Crystals that contain nitrogen: calculated minimum direct gaps

For 10 crystals that contain nitrogen, the table gives the minimum direct gaps. These values come from calculations with HSE06, carried out in the unnamed plane-wave code. The geometry of each crystal comes from an earlier relaxation with rVV10. The mean atomic mass comes straight from the formula and is not an outcome of the calculations.

| crystal | structure | minimum direct gap (eV) | mean atomic mass (u) |
|---|---|---|---|
| AlGaBN3 | P-3m1 | 2.68 | 24.9 |
| AlB3N4 | Amm2 | 4.23 | 14.4 |
| BN | P-6m2 | 5.80 | 12.4 |
| ScGaBN3 | Amm2 | 2.30 | 27.9 |
| BSbN2 | C2/m | 1.44 | 40.1 |
| B2PN | Imm2 | 0.44 | 16.7 |
| AlB3N4 | P-6m2 | 3.78 | 14.4 |
| AlB2N3 | R32 | 3.48 | 15.1 |
| B3SbN2 | P6_3/mmc | 0.32 | 30.4 |
| AlBN2 | Amm2 | 3.99 | 16.5 |

There is an inverse tendency here: a larger minimum direct gap usually comes with a lower mean atomic mass. The tendency does not always hold. For ScGaBN3 the minimum direct gap is 2.30 eV, for B2PN it is 0.44 eV. The mean atomic mass of ScGaBN3 is 27.9 u, which is higher than the 16.7 u of B2PN.

Of all the crystals listed, BN has the largest minimum direct gap (5.80 eV) and B3SbN2 the smallest (0.32 eV). If we separate out the 5 crystals that contain aluminium, their mean minimum direct gap is 3.63 eV, against 2.06 eV for the rest.